Calculated mean nearest-neighbour distance and lattice parameter c for crystals of space group R3 that contain chlorine

Let's start with the table. It has 8 crystals of space group R3 that contain chlorine, and the mean nearest-neighbour distance and lattice parameter c for each come from calculations with rVV10 in the unnamed code.

```
crystal    mean nearest-neighbour distance (Å)  c (Å)
PtIClO8                                 1.7139  22.28
PdIClO8                                 1.7091  21.99
LiAgTcCl6                               2.4171  17.40
TiGaCl6                                 2.4184  17.17
TiFeCl6                                 2.3912  17.15
AgAuTcCl6                               2.4101  17.10
TiCoCl6                                 2.3815  17.05
MnCl3                                   2.3250  16.82
```

Among these crystals, PtIClO8 has the largest lattice parameter c, 22.28 Å, while MnCl3 has the smallest, 16.82 Å. Knowing the mean nearest-neighbour distance of a crystal in this table doesn't really tell you much about its lattice parameter c.

Whether all of these crystals can be made is a separate question that calculations of this kind do not answer, since some exist only on paper.